For this exercise we calculated the band gap and electron affinity of 7 films with (010) faces with HSE06+D3(BJ), using VASP, and collected the results in the table. The structures used here were not relaxed with the same method: they had been relaxed with PBE beforehand.

\begin{tabular}{lrrrr}
\hline
crystal & crystal structure & film & band gap (eV) & electron affinity (eV) \\
\hline
LaBO3(010) & P2\_1/m & 5.1 Å & 5.258 & 2.381 \\
Zn2CdSe2S(010) & Cm & 8.1 Å & 2.789 & 3.662 \\
Mg3ZnO4(010) & C2/m & 7.6 Å & 2.740 & 2.908 \\
Sb4Te3S3(010) & C2/m & 8.2 Å & 1.861 & 3.717 \\
GaIn2AsP2(010) & Imm2 & 8.3 Å & 1.671 & 3.756 \\
Bi3SbTe5Se(010) & Cm & 8.6 Å & 1.463 & 4.008 \\
Ga3SbAs2(010) & Imm2 & 6.3 Å & 0.600 & 4.333 \\
\hline
\end{tabular}

In most cases, the crystal with the larger electron affinity has the smaller band gap. Zn2CdSe2S(010) and Mg3ZnO4(010) go against this. The electron affinity is larger for Zn2CdSe2S(010) (3.662 eV) than for Mg3ZnO4(010) (2.908 eV), whereas the band gap of Zn2CdSe2S(010), 2.789 eV, is larger than that of Mg3ZnO4(010), 2.740 eV. Split the table into the 3 crystals that contain antimony and the rest. The mean electron affinity is 4.019 eV in the first group and 3.177 eV in the second. The electron affinity is largest for Ga3SbAs2(010), at 4.333 eV, and smallest for LaBO3(010), at 2.381 eV.